## Computed outward shift of the neighbours and density of states near the Fermi level for a set of point defects in crystals that contain antimony

With VASP 6.6.1, the outward shift of the neighbours and density of states near the Fermi level were computed at the rev-vdW-DF2 level for 8 point defects in crystals that contain antimony, which are collected in the following table.

| crystal | crystal structure | defect | mean outward shift of neighbours (Å) | DOS within 0.4 eV of the Fermi level (states/eV per atom) |
|---|---|---|---|---|
| GaBSbN | R3m | B-on-Ga antisite, cell of 28 atoms | -0.413 | 0.200 |
| Bi3Sb3Se4S2 | P3m1 | Sb-on-Se antisite (site 2 of 4), cell of 36 atoms | 0.017 | 0.208 |
| ZrWSb2Cl2 | P-6m2 | W-on-Sb antisite, cell of 24 atoms | -0.165 | 0.310 |
| GaGe2SbTe5 | P3m1 | Te vacancy (next to 6 Ge), cell of 35 atoms | 0.016 | 0.337 |
| ScGeSbSe4 | R3m | Se vacancy (next to 3 Sc), cell of 27 atoms | 0.041 | 0.347 |
| AlBiSb2Te5 | P3m1 | Te-on-Bi antisite, cell of 36 atoms | 0.058 | 0.386 |
| PtGeSb2Te5 | P3m1 | Ge vacancy, cell of 35 atoms | -0.039 | 0.500 |
| Ni2SbTe2 | P6_3/mmc | Te vacancy, cell of 29 atoms | 0.085 | 0.560 |

In general, a larger outward shift of the neighbours goes with a higher density of states near the Fermi level in this table, although the relation does not hold for every pair. Against this tendency, the density of states near the Fermi level of the Sb-on-Se antisite in Bi3Sb3Se4S2 (0.208 states/eV per atom) is lower than that of the Ge vacancy in PtGeSb2Te5 (0.500 states/eV per atom), even though the outward shift of the neighbours of the Sb-on-Se antisite in Bi3Sb3Se4S2 (0.017 Å) is larger than that of the Ge vacancy in PtGeSb2Te5 (-0.039 Å). A mean density of states near the Fermi level of 0.446 states/eV per atom is obtained for the 4 crystals that contain tellurium, compared with 0.266 states/eV per atom for the others. At the upper end of the range of density of states near the Fermi level lies the Te vacancy in Ni2SbTe2 with 0.560 states/eV per atom. At the lower end lies the B-on-Ga antisite in GaBSbN with 0.200 states/eV per atom.